Films that contain tungsten, computed density of states near the Fermi level and work function

This table covers 18 films that contain tungsten. The columns give density of states near the Fermi level and work function, calculated with PBE in CP2K. The crystal structures were relaxed beforehand with PBEsol, a different method.

| crystal | crystal structure | film | DOS within 0.2 eV of the Fermi level (states/eV per atom) | work function (eV) |
|---|---|---|---|---|
| HfWN2(10-10) | P-3m1 | 7.6 Å | 0.281 | 3.4 |
| WP2(100) | C2/m | 11.1 Å | 0.428 | 4.8 |
| NbWO4(010) | Cmmm | 7.0 Å | 0.467 | 5.4 |
| TaNbWSi6(001) | – | 13 Å, W at the surface | 0.472 | 4.5 |
| NbW2CN2(100) | C2 | 6.1 Å | 0.477 | 3.5 |
| WGe2(100) | I4/mmm | 5.0 Å | 0.490 | 4.7 |
| TaWC2(010) | C2/m | 6.2 Å | 0.517 | 4.4 |
| VWCN(11-20) | R3m | 4.5 Å | 0.553 | 4.6 |
| VWSi4(010) | Cmmm | 7.8 Å | 0.636 | 4.4 |
| HfWO4(101) | P4/mmm | 5.7 Å | 0.685 | 3.7 |
| TiWC(11-20) | P3m1 | 7.5 Å | 0.782 | 3.6 |
| WSiGe(110) | I4mm | 4.6 Å | 0.908 | 4.5 |
| NbWMo2(010) | Cmmm | 4.5 Å | 0.922 | 4.7 |
| WMoN(110) | Imma | 4.5 Å | 0.930 | 4.2 |
| TaW(100) | Cmmm | 8.0 Å | 0.993 | 4.0 |
| WMo(001) | Pmmm | 4.4 Å | 0.994 | 4.5 |
| WPb2(0001) | P6_222 | 5.0 Å | 1.005 | 4.0 |
| NbW(010) | Cmme | 4.5 Å | 1.226 | 4.7 |

NbW(010) has the highest density of states near the Fermi level in the table, 1.226 states/eV per atom. The lowest density of states near the Fermi level belongs to HfWN2(10-10), with 0.281 states/eV per atom. The density of states near the Fermi level and the work function show no clear relation in this table. Compare TaNbWSi6(001) and NbW2CN2(100). The density of states near the Fermi level is 0.472 states/eV per atom and 0.477 states/eV per atom, nearly equal. The work function is 4.5 eV and 3.5 eV, clearly different. The crystals that contain molybdenum number 3. Their density of states near the Fermi level is 0.949 states/eV per atom on average, against 0.661 states/eV per atom for the others.